Computed values: mean nearest-neighbour distance and density of states near the Fermi level of films with (100) faces that contain silver

Below are the mean nearest-neighbour distance and density of states near the Fermi level of 14 films with (100) faces that contain silver. We calculated them with PBEsol, using the unnamed code.

```
crystal             crystal structure                     film  mean nearest-neighbour distance (Å)  DOS within 0.2 eV of the Fermi level (states/eV per atom)
AgAu2Pt3(100)                      C2                    9.3 Å                                2.747                                                      0.855
CoAgSn2(100)                   Pmn2_1                    5.8 Å                                2.509                                                      0.845
Ag2Mo3(100)                      C2/m                   13.6 Å                                2.521                                                      0.705
InNiAg(100)                      I4mm                    9.4 Å                                2.551                                                      0.563
BaMgAgGe2(100)                  I-4m2                    6.8 Å                                2.738                                                      0.494
YCuAgSi2(100)                       –   8 Å, Ag at the surface                                2.467                                                      0.471
In2Ag(100)                     I4/mcm                   10.2 Å                                2.831                                                      0.470
NiAg4AuSn2(100)                     –   9 Å, Au at the surface                                2.773                                                      0.435
AlCuAg(100)                      Imm2                    9.1 Å                                2.562                                                      0.407
Sr3Zn3Ag4Au11(100)                  –  11 Å, Ag at the surface                                2.773                                                      0.376
AlCu4Ag2Sn(100)                     –   9 Å, Al at the surface                                2.596                                                      0.375
AgAu3(100)                     I4/mmm                    6.1 Å                                2.833                                                      0.274
AgIrSi2(100)                   Pmn2_1                    7.1 Å                                2.377                                                      0.271
InAgSe2(100)                   P4/nmm                    3.9 Å                                2.541                                                      0.216
```

The density of states near the Fermi level ranges from 0.216 states/eV per atom for InAgSe2(100) to 0.855 states/eV per atom for AgAu2Pt3(100). These crystals show no clear relation between density of states near the Fermi level and mean nearest-neighbour distance.